Crystals of three elements: elastic constant C11, Fermi velocity, density of states near the Fermi level and Young's modulus

Calculations with PBEsol in VASP 6.6.1 give the elastic constant C11, Fermi velocity, density of states near the Fermi level and Young's modulus of the 9 crystals of three elements shown in the table.

| crystal | C11 (GPa) | mean Fermi velocity (×10⁵ m/s) | DOS within 0.2 eV of the Fermi level (states/eV per atom) | Young's modulus (GPa) |
|---|---|---|---|---|
| MgZnCu2 (Heusler) | 118.32 | 12.26 | 0.264 | 100.53 |
| Li2AgGe (F-43m) | 77.45 | 9.50 | 0.266 | 83.72 |
| ScGaAg2 (Heusler) | 110.50 | 6.39 | 0.364 | 59.97 |
| ScAlPd2 (Heusler) | 181.13 | 6.35 | 0.474 | 115.85 |
| Ca2HgSb (Heusler) | 49.93 | 5.68 | 0.749 | 36.99 |
| Sc2ZnPd (Heusler) | 142.90 | 4.54 | 0.640 | 109.53 |
| ZrTiS2 (P4mm) | 202.59 | 4.20 | 0.767 | 147.26 |
| Pt2WMo (P4/mmm) | 622.75 | 4.16 | 0.847 | 411.51 |
| FeCoNi (P3m1) | 307.49 | 2.42 | 1.260 | 167.08 |

Reading down the Young's modulus column, the highest value is that of Pt2WMo, 411.51 GPa, and the lowest value is that of Ca2HgSb, 36.99 GPa. A higher Young's modulus mostly goes with a higher elastic constant C11 in this table. Compare Li2AgGe and ScGaAg2: the Young's modulus is 83.72 GPa for Li2AgGe and 59.97 GPa for ScGaAg2, so Li2AgGe has the higher Young's modulus. Its elastic constant C11, however, is lower: 77.45 GPa against 110.50 GPa.